The table lists the formation energy and mean nearest-neighbour distance of 9 crystals that contain magnesium, calculated with MACE-MPA-0 in MACE 0.3.16. The mean atomic mass column is obtained from the formula, not from the calculations.

| crystal | structure | formation energy (eV/atom) | mean nearest-neighbour distance (Å) | mean atomic mass (u) |
|---|---|---|---|---|
| Sr4MgTi3O10 | Cm | -3.0105 | 2.104 | 38 |
| Mg5ZnO6 | P31m | -2.5694 | 1.985 | 24 |
| Mg2Cd3O5 | Cm | -1.7729 | 2.061 | 47 |
| LiMgOs2O6 | R32 | -1.5340 | 1.955 | 51 |
| Y4MgP4O | P-43m | -1.4307 | 2.294 | 52 |
| MgCu2O4 | R3m | -1.1861 | 1.953 | 31 |
| Mg3Te2Se | P-6m2 | -0.8753 | 2.897 | 68 |
| MgZnTeSe | P3m1 | -0.8618 | 2.577 | 74 |
| MgZn2CdTe4 | Cm | -0.5820 | 2.732 | 97 |

Mg3Te2Se has the largest mean nearest-neighbour distance in the table (2.897 Å) and MgCu2O4 the smallest (1.953 Å). On the whole, the mean atomic mass is higher where the mean nearest-neighbour distance is larger. The tendency does not hold for Sr4MgTi3O10 and LiMgOs2O6. Although Sr4MgTi3O10 has the larger mean nearest-neighbour distance of the two (2.104 Å, 1.955 Å), its mean atomic mass of 38 u is lower than the 51 u of LiMgOs2O6.